Calculated distance to the site's neighbours and change in volume per atom across point defects in crystals that contain cobalt

For 14 point defects in crystals that contain cobalt, the table gives the distance to the site's neighbours and change in volume per atom that MACE yields at the MACE-MPA-0 level.

```
crystal	crystal structure	defect	mean distance to neighbours (Å)	change in volume (%)
Co2AuSn	Pmmm	Fe-doped, +1% biaxial strain in the (100) plane, cell of 32 atoms	2.759	0.3
CoNiPt2	Pmmm	12.5% Al	2.691	0.5
Al3CoNiCu	Amm2	Ge-doped, cell of 24 atoms	2.642	2.7
Co3IrSi4	R3	6.25% Ge	2.635	0.8
Co3Cu3Pt2	P-4m2	25% Ag	2.626	0.8
FeCo	CsCl type	In-doped, cell of 32 atoms	2.610	2.4
AlCo3Pt2	P2/m	12.5% Zn	2.610	-1.0
Fe2CoNi	Pmmm	12.5% Pt	2.595	1.6
NbCoSb	half-Heusler	Ga-doped, cell of 24 atoms	2.583	-1.2
Ti4Co7Ge6	Im-3m	14.3% Au	2.543	4.1
CoNi3Si4	Pm	Al-doped, cell of 32 atoms	2.477	0.6
CoNi3Si8	Pmmm	Zn-doped, cell of 24 atoms	2.476	2.4
Ti2NbAlCo8	Pmm2	Ni-doped, cell of 24 atoms	2.385	0.1
Co3S4	Fd-3m	16.7% Ni	2.170	1.1
```

The distance to the site's neighbours reaches its maximum for Fe-doped Co2AuSn (2.759 Å) and its minimum for Co3S4 with 16.7% Ni (2.170 Å). Across the table, the distance to the site's neighbours gives no clear guide to the change in volume per atom. Compare AlCo3Pt2 with 12.5% Zn and Fe2CoNi with 12.5% Pt: the distance to the site's neighbours is almost equal (2.610 Å, 2.595 Å), whereas the change in volume per atom differs clearly (−1.0 %, 1.6 %).